The distance to the site's neighbours and change in volume per atom shown for these 13 point defects in crystals that contain gallium are calculated values, obtained with PET-OMAD-S in UPET.

| crystal | crystal structure | defect | mean distance to neighbours (Å) | change in volume (%) |
|---|---|---|---|---|
| GaInBi2 | R-3m | Cd-doped, cell of 28 atoms | 3.071 | −0.463 |
| AlGa5In2 | Fmmm | 10% Hg | 3.043 | 2.169 |
| GaIn4Sb5 | R3m | 20% Te | 2.929 | 2.569 |
| Ga2In2SbAs3 | Amm2 | 25% Pb | 2.781 | 2.023 |
| AlGa2Sb2As | P3m1 | Sn-doped, cell of 24 atoms | 2.735 | 1.784 |
| Al5GaAs6 | Pmm2 | S-doped, cell of 24 atoms | 2.463 | −0.986 |
| Ga3As2P | Imm2 | S-doped, cell of 30 atoms | 2.453 | 0.291 |
| AlGaAsN | P3m1 | Se-doped, cell of 36 atoms | 2.435 | 0.565 |
| NaGaH4 | Cmcm | Li-doped, cell of 36 atoms | 2.303 | −3.546 |
| GaN | zinc blende | P-doped, cell of 54 atoms | 2.191 | 2.419 |
| Ga2CdO4 | spinel | In-doped, cell of 28 atoms | 2.169 | 2.397 |
| GaInN2 | R3m | 25% Cd | 2.168 | −0.051 |
| AlGa5N6 | R3 | Ge-doped, cell of 24 atoms | 1.892 | −0.019 |

At the top stands GaIn4Sb5 with 20% Te, whose change in volume per atom of 2.569 % is the largest in the table. At the other end lies Li-doped NaGaH4, at −3.546 %. There is no obvious trend linking distance to the site's neighbours to change in volume per atom among these crystals.